The table summarizes PBEsol results from the unnamed code for the maximum gap near the Fermi level and distance to the site's neighbours of 9 tin-doped crystals that contain oxygen.

```
crystal    crystal structure                                                                 defect  max. gap near the Fermi level (eV)  mean distance to neighbours (Å)
PbTiO3                P2_1/m                                             Sn-doped, cell of 30 atoms                                 2.4                             2.36
Rb3As5O9                P31m                                             Sn-doped, cell of 34 atoms                                 2.7                             2.09
Ba2LaTaO6                R-3                                             Sn-doped, cell of 40 atoms                                 3.6                             2.07
AlGaCu2O4               C2/m  Sn-doped, +2.4% biaxial strain in the (10-10) plane, cell of 32 atoms                                 0.7                             2.10
AlGa3O6                   R3                                             Sn-doped, cell of 40 atoms                                 2.8                             2.13
ZnO                 wurtzite                                             Sn-doped, cell of 36 atoms                                 0.7                             2.16
SiO2                  P3_221                                             Sn-doped, cell of 27 atoms                                 4.1                             1.93
ScZnInO4                 R3m                                             Sn-doped, cell of 28 atoms                                 1.5                             2.16
CrClO                      –                                      Sn-doped, sheet, cell of 24 atoms                                 0.6                             2.27
```

Of all entries, Sn-doped PbTiO3 shows the largest distance to the site's neighbours, 2.36 Å, and Sn-doped SiO2 the smallest, 1.93 Å. Broadly, crystals with a larger maximum gap near the Fermi level tend to have a smaller distance to the site's neighbours. Not every crystal follows this pattern. Compare Sn-doped PbTiO3 and Sn-doped AlGaCu2O4, whose maximum gap near the Fermi level values are 2.4 eV and 0.7 eV, respectively. Although the maximum gap near the Fermi level of Sn-doped PbTiO3 is larger, its distance to the site's neighbours (2.36 Å) is larger than that of Sn-doped AlGaCu2O4 (2.10 Å).